### Crystals that contain antimony: density and mean nearest-neighbour distance

The table gives calculated density and mean nearest-neighbour distance for 12 crystals that contain antimony. The calculations were done in VASP 6.6.1 at the revPBE+D3(BJ) level.

| crystal | density (g/cm³) | mean nearest-neighbour distance (Å) |
|---|---|---|
| Sb4Te5Se (P-1) | 6.688 | 2.9869 |
| Sb8Te10SeS (P-1) | 6.614 | 2.9700 |
| Sb4Te5S (P-1) | 6.539 | 2.9583 |
| In2AuSb3 (P-3m1) | 8.567 | 2.8868 |
| Sb2TeSe2 (R-3m) | 6.495 | 2.8657 |
| In3Sb2As (Imm2) | 5.660 | 2.7036 |
| In2SbAs (R3m) | 5.636 | 2.6871 |
| Al2Ga3InSb6 (P3m1) | 5.198 | 2.6576 |
| Ga3Sb2As (Imm2) | 5.539 | 2.5179 |
| Al3Sb2As (Imm2) | 4.180 | 2.5176 |
| Ga2SbAs (R3m) | 5.472 | 2.5008 |
| Cu3SbP (P-6m2) | 6.372 | 2.2555 |

Of all the crystals in the table, Sb4Te5Se has the largest mean nearest-neighbour distance (2.9869 Å) and Cu3SbP the smallest (2.2555 Å). Crystals with a larger mean nearest-neighbour distance mostly also have a higher density.

This does not hold for Al2Ga3InSb6 and Cu3SbP, though: the mean nearest-neighbour distance of Al2Ga3InSb6 is larger (2.6576 Å compared with 2.2555 Å), yet its density is lower than that of Cu3SbP (5.198 g/cm³ compared with 6.372 g/cm³). The mean nearest-neighbour distance is almost the same for In2AuSb3 (2.8868 Å) and Sb2TeSe2 (2.8657 Å), while the density differs clearly: 8.567 g/cm³ against 6.495 g/cm³. In Al3Sb2As 2.5176 Å, Ga3Sb2As 2.5179 Å, In3Sb2As 2.7036 Å, only one element is replaced, each time by the one below it in the same group, and the mean nearest-neighbour distance keeps rising.